## Data on mean nearest-neighbour distance and Poisson's ratio for crystals of three elements

Values of mean nearest-neighbour distance and Poisson's ratio are given for 13 crystals of three elements. All were calculated with PET-MAD-S 1.6+D3(BJ) in UPET.

| crystal | structure | mean nearest-neighbour distance (Å) | Poisson's ratio |
|---|---|---|---|
| Hf4TiSe10 | C2/m | 2.6255 | 0.2188 |
| In2SeS | R3m | 2.5833 | 0.2771 |
| GaIn4As5 | Imm2 | 2.5551 | 0.2957 |
| CdGeAs2 | I-42d | 2.4848 | 0.2991 |
| Mg2SeS | P-4m2 | 2.4803 | 0.3423 |
| Ga4SbAs3 | Amm2 | 2.4667 | 0.2448 |
| GaAlAs2 | P3m1 | 2.4442 | 0.2583 |
| Zr2Br3Cl5 | P1 | 2.4424 | 0.2583 |
| PtSnS4 | C2/m | 2.4246 | 0.2485 |
| BaPbF4 | P4/nmm | 2.3788 | 0.2735 |
| YIn2N3 | P-3m1 | 2.3480 | 0.2567 |
| GaRu2P | P2_1 | 2.3132 | 0.2972 |
| W3MoO8 | Imm2 | 2.0271 | 0.2419 |

In this set, the Poisson's ratio shows no clear dependence on the mean nearest-neighbour distance. Although Mg2SeS and Ga4SbAs3 are close in mean nearest-neighbour distance, at 2.4803 Å and 2.4667 Å, they differ clearly in Poisson's ratio, at 0.3423 and 0.2448. Hf4TiSe10 has the lowest Poisson's ratio in the table, at 0.2188. The highest Poisson's ratio, 0.3423, is found for Mg2SeS.